The table below lists the mean nearest-neighbour distance, Debye temperature, elastic constant C12 and minimum optical phonon frequency of 11 crystals of space group P4/mmm that contain selenium, all calculated with PBEsol in VASP.

```
crystal     mean nearest-neighbour distance (Å)  elastic Debye temperature (K)  C12 (GPa)  min. optical phonon at Γ (cm⁻¹)
Na4SrSe2I2                                2.919                         133.77         18                            −28.2
Hg4TeSe2S                                 2.726                         168.09         57                             24.7
HgPbSe2                                   2.937                         174.25         57                             24.0
SrLi4Se2I2                                2.679                         191.96         20                             21.9
Pb4TeSe2S                                 2.998                         202.03         55                            −47.0
Sn4Te3Se                                  3.061                         228.08         54                            −48.6
Cd3SnSe4                                  2.806                         239.32         60                             33.2
SrMgSe2                                   2.952                         303.84         42                            −48.1
Ge4Se3S                                   2.720                         359.81         65                            −99.3
SrZrSeO2                                  2.376                         430.45         98                           −159.7
CaZrSeO2                                  2.348                         458.89         81                           −226.4
```

In terms of elastic constant C12, Na4SrSe2I2 sits at the low end with 18 GPa and SrZrSeO2 at the high end with 98 GPa. There is a rough trend that the Debye temperature is higher where the elastic constant C12 is higher. Hg4TeSe2S and SrMgSe2 do not follow this. The elastic constant C12 of Hg4TeSe2S is higher (57 GPa versus 42 GPa), but its Debye temperature of 168.09 K is lower than the 303.84 K of SrMgSe2. Where a phonon frequency in the table is negative, read it as imaginary. It tells us the structure isn't stable in this form.